For 14 films that contain phosphorus, surface energy, electron affinity, ionisation energy and band gap were computed with the unnamed code at the r2SCAN+rVV10 level and are collected below.

| crystal | crystal structure | film | surface energy (J/m²) | electron affinity (eV) | ionisation energy (eV) | band gap (eV) |
|---|---|---|---|---|---|---|
| Al4SbAsP2(11-20) | R3m | 6.0 Å | 1.0 | 5.012 | 5.353 | 0.3 |
| CoP2(010) | P2_1/c | 5.5 Å | 1.9 | 4.942 | 5.410 | 0.5 |
| In6SbAs2P3(10-10) | P31m | 6.4 Å | 0.7 | 4.249 | 5.400 | 1.2 |
| Ga3As2P(100) | I-4m2 | 10.0 Å | 0.9 | 4.234 | 5.259 | 1.0 |
| GaP(110) | zinc blende | 11.7 Å | 1.1 | 4.201 | 5.567 | 1.4 |
| In3SbAsP(100) | Imm2 | 8.7 Å | 0.6 | 3.998 | 4.906 | 0.9 |
| AlP(10-10) | wurtzite | 13.4 Å | 1.0 | 3.864 | 5.916 | 2.1 |
| AlGa3PN3(010) | Cm | 5.0 Å | 1.3 | 3.863 | 5.545 | 1.7 |
| Al2PN(11-20) | P3m1 | 10.5 Å | 0.4 | 3.819 | 5.182 | 1.4 |
| AlGaIn3P5(010) | Cm | 4.0 Å | 0.8 | 3.593 | 5.785 | 2.2 |
| Al3GaP2N2(11-20) | P3m1 | 3.5 Å | 0.6 | 3.022 | 6.054 | 3.0 |
| SrCaCu2P2(11-20) | P-3m1 | 8.0 Å | 1.2 | 2.588 | 3.493 | 0.9 |
| YPO4(110) | I4_1/amd | 9.7 Å | 1.2 | 2.279 | 7.662 | 5.4 |
| Ca4P2O(100) | I4/mmm | 4.5 Å | 0.9 | 1.888 | 3.178 | 1.3 |

We find the lowest surface energy for Al2PN(11-20), 0.4 J/m², and the highest for CoP2(010), 1.9 J/m². Within this table, ionisation energy gives little indication of surface energy.

With an ionisation energy of 5.410 eV, CoP2(010) is close to In6SbAs2P3(10-10) (5.400 eV). Their surface energies, however, are 1.9 J/m² and 0.7 J/m². The 3 crystals that contain indium have a mean surface energy of 0.7 J/m², the others 1.0 J/m².